### Computed band gap, electron affinity and ionisation energy of selected films with (11-20) faces that contain phosphorus

For this report I calculated the band gap, electron affinity and ionisation energy of 9 films with (11-20) faces that contain phosphorus, using HSE06 in VASP, and the results are gathered in the table below. All structures had first been relaxed with PBE, and these relaxed structures were then used for the calculations.

```
crystal            crystal structure                   film  band gap (eV)  electron affinity (eV)  ionisation energy (eV)
Al5B5As8P2(11-20)                  –  9 Å, P at the surface            1.0                    4.37                   5.404
Al5As4P(11-20)                   R3m                  8.0 Å            1.9                    4.01                   5.896
Al5As2P3(11-20)                  R3m                  7.9 Å            2.0                    4.06                   6.051
Li2Zn2AsP(11-20)                 R3m                  8.3 Å            1.9                    2.56                   4.497
Al2PN(11-20)                    P3m1                  5.2 Å            2.3                    3.60                   5.905
Ga3SbAsP(11-20)                 P3m1                  8.2 Å            1.6                    3.70                   5.293
Al4GaP5(11-20)                   R3m                  7.8 Å            2.1                    4.06                   6.169
GaCuPCl(11-20)                   R3m                  7.7 Å            2.9                    3.31                   6.189
In6BiSb3P2(11-20)                  –  7 Å, P at the surface            0.8                    4.25                   5.084
```

Broadly speaking, the ionisation energy and the band gap rise together, though there are some exceptions. One exception concerns Al5B5As8P2(11-20) and Li2Zn2AsP(11-20). The ionisation energy is higher for Al5B5As8P2(11-20) (5.404 eV) than for Li2Zn2AsP(11-20) (4.497 eV), while the band gap of Al5B5As8P2(11-20), at 1.0 eV, is smaller than that of Li2Zn2AsP(11-20), at 1.9 eV. If the table is split into the 3 crystals that contain gallium and the remainder, the mean band gap is 2.2 eV for the first group and 1.6 eV for the second.